### Computed volume per atom and density for crystals that contain nitrogen

For 10 crystals that contain nitrogen, the volume per atom and density given here were obtained from SevenNet-0 calculations carried out with SevenNet 0.13.0. The mean atomic mass needs no calculation of the crystal and is obtained from the formula alone.

```
crystal,volume per atom (Å³),density (g/cm³),mean atomic mass (u)
CaCN2 (R-3m),14.9,2.238,20.03
Mg4Si2GeSnN8 (P1),12.0,3.961,28.55
ScAl3Ga2N6 (C2/m),9.2,5.245,29.12
Ge2SiN4 (P2_1/m),11.9,4.556,32.77
AlGa2PN2 (I-4m2),14.2,4.397,37.57
Y2ScAlN4 (R-3m),12.4,5.127,38.22
Cr2MoN3 (P-3m1),9.1,7.348,40.33
Ni3N (P6_322),9.9,7.996,47.52
Zr2MoN3 (P-3m1),11.5,7.688,53.40
GaInAsN (P3m1),20.0,5.688,68.37
```

The mean atomic mass and the density tend to rise together: where the mean atomic mass is higher, the density is mostly higher too. AlGa2PN2 and ScAl3Ga2N6 go against this: AlGa2PN2 has the higher mean atomic mass of the two (37.57 u against 29.12 u), yet its density is lower (4.397 g/cm³ against 5.245 g/cm³). The atoms of AlGa2PN2 take up more room than those of ScAl3Ga2N6, 14.2 Å³ per atom compared with 9.2 Å³, and this is why AlGa2PN2 is the less dense crystal although its atoms are heavier. Density is simply mean atomic mass divided by volume per atom. The density is highest for Ni3N, at 7.996 g/cm³, and lowest for CaCN2, at 2.238 g/cm³. It should be kept in mind that calculations like these leave open whether all of the crystals can be made, as some exist only on paper.